This brief covers 21 crystals of space group I-42m. For each, it gives formation energy and mean nearest-neighbour distance. The values come from SevenNet-0 calculations run in SevenNet.

| crystal | formation energy (eV/atom) | mean nearest-neighbour distance (Å) |
|---|---|---|
| Zr3TiO8 | -3.275 | 2.0022 |
| Zr2HfNbO8 | -3.117 | 2.0562 |
| BaHfTi2O6 | -2.944 | 2.1066 |
| CaZrAl2Se6 | -0.905 | 2.6029 |
| CoCu2SnS4 | -0.325 | 2.3022 |
| KLaSn2O6 | -2.122 | 2.1928 |
| Cu2HgSnS4 | -0.302 | 2.3790 |
| Zn2GaCuS4 | -0.693 | 2.3277 |
| BaSc2HfO6 | -3.253 | 2.1392 |
| ZrHf3O8 | -3.485 | 2.0619 |
| ZrAl2PbO6 | -2.575 | 2.0112 |
| Zr3HfO8 | -3.385 | 2.0754 |
| InAgSi2O6 | -1.697 | 1.9278 |
| ZnAg2SnS4 | -0.385 | 2.4381 |
| SrNb2PbO6 | -2.379 | 2.1881 |
| Zr4H3F | -0.745 | 2.0501 |
| Cu2ZnSnSe4 | -0.409 | 2.4640 |
| Al2GaInSb4 | -0.156 | 2.7203 |
| SrCaTi2O6 | -3.170 | 2.0849 |
| KScNb2O6 | -2.535 | 2.1306 |
| Cu2ZnSnS4 | -0.468 | 2.3402 |

Al2GaInSb4 has the highest formation energy in the table: -0.156 eV/atom. ZrHf3O8 has the lowest: -3.485 eV/atom. Sorting by mean nearest-neighbour distance roughly sorts by formation energy too. The crystals with a larger mean nearest-neighbour distance mostly show a higher formation energy.

The trend fails for BaSc2HfO6 and InAgSi2O6. By mean nearest-neighbour distance, BaSc2HfO6 is ahead: 2.1392 Å against 1.9278 Å. By formation energy, the result is lower for BaSc2HfO6: -3.253 eV/atom against -1.697 eV/atom. ZrHf3O8 and Zr4H3F match closely in mean nearest-neighbour distance (2.0619 Å, 2.0501 Å). They part clearly in formation energy (-3.485 eV/atom, -0.745 eV/atom). Mean formation energy: -2.828 eV/atom for the 12 crystals that contain oxygen, -0.488 eV/atom for all others.